### Calculated density of states near the Fermi level, density and lattice parameter a of crystals of space group Pmm2 that contain ruthenium

The table below gathers 10 crystals of space group Pmm2 that contain ruthenium and gives their density of states near the Fermi level, density and lattice parameter a, all calculated with PBE in Quantum ESPRESSO 7.5.

```
crystal    DOS within 0.2 eV of the Fermi level (states/eV per atom)  density (g/cm³)  a (Å)
RuPC                                                            0.45              6.8   2.89
Co2NiRu                                                         1.20              9.8   2.54
TiNi3Ru3W                                                       0.96             11.2   3.69
TaNbCoRu5                                                       1.15             12.1   3.86
TaNbRhRu5                                                       1.10             12.4   3.89
RuWCN                                                           0.68             12.6   2.83
NiCuIrRu                                                        1.02             13.3   2.69
TaNbPtRu5                                                       0.96             13.6   3.90
TaNbIrRu5                                                       1.08             13.6   3.90
IrRu3                                                           0.86             14.8   2.73
```

The series TaNbCoRu5 3.86 Å, TaNbRhRu5 3.89 Å, TaNbIrRu5 3.90 Å shows how the lattice parameter a increases step by step as one element is swapped for its heavier group neighbours. The density and the lattice parameter a show no clear connection in this table.

With a density of 12.4 g/cm³ for TaNbRhRu5 and 12.6 g/cm³ for RuWCN, the two crystals are nearly matched, but their lattice parameter a is not, at 3.89 Å and 2.83 Å. Taken as a group, the 4 crystals that contain niobium reach an average lattice parameter a of 3.89 Å, whereas the rest average 2.90 Å.